Density of states near the Fermi level and Fermi velocity of crystals with the half-Heusler structure

The values below are calculated, not measured. They give the density of states near the Fermi level and Fermi velocity of 20 crystals with the half-Heusler structure, from LDA runs in FLEUR. Before these calculations, all structures had been relaxed with PBEsol. Note one point about the mean atomic mass. It is taken from the formula, not calculated.

| crystal | mean atomic mass (u) | DOS within 0.2 eV of the Fermi level (states/eV per atom) | mean Fermi velocity (×10⁵ m/s) |
|---|---|---|---|
| ErNiSb | 116 | 3.99 | 0.44 |
| HfTiSi | 85 | 1.90 | 1.94 |
| AlCoPt | 94 | 1.33 | 2.19 |
| AlCoCu | 50 | 0.83 | 3.08 |
| NbRuSi | 74 | 1.21 | 3.23 |
| RuMoSi | 75 | 0.18 | 3.66 |
| CaHgBi | 150 | 0.68 | 4.79 |
| NiSiC | 33 | 0.28 | 4.83 |
| AlCuIr | 94 | 0.45 | 4.96 |
| YCdPb | 136 | 0.65 | 5.17 |
| YGaPb | 122 | 0.74 | 5.26 |
| LuHgSn | 165 | 0.61 | 5.99 |
| LuZnSn | 120 | 0.54 | 6.20 |
| AlNiCu | 50 | 0.54 | 7.10 |
| MgAgSb | 85 | 0.17 | 7.31 |
| MgPdSb | 84 | 0.41 | 8.14 |
| MgPdBi | 113 | 0.38 | 8.49 |
| ZnNiSb | 82 | 0.37 | 8.53 |
| AlCuPt | 95 | 0.41 | 8.93 |
| MgCuSn | 69 | 0.34 | 10.04 |

Crystals with a higher density of states near the Fermi level mostly have a lower Fermi velocity. There are exceptions. Compare AlNiCu and RuMoSi: density of states near the Fermi level 0.54 states/eV per atom and 0.18 states/eV per atom, Fermi velocity 7.10 ×10⁵ m/s and 3.66 ×10⁵ m/s. Here the crystal with the higher density of states near the Fermi level has the higher Fermi velocity, against the trend.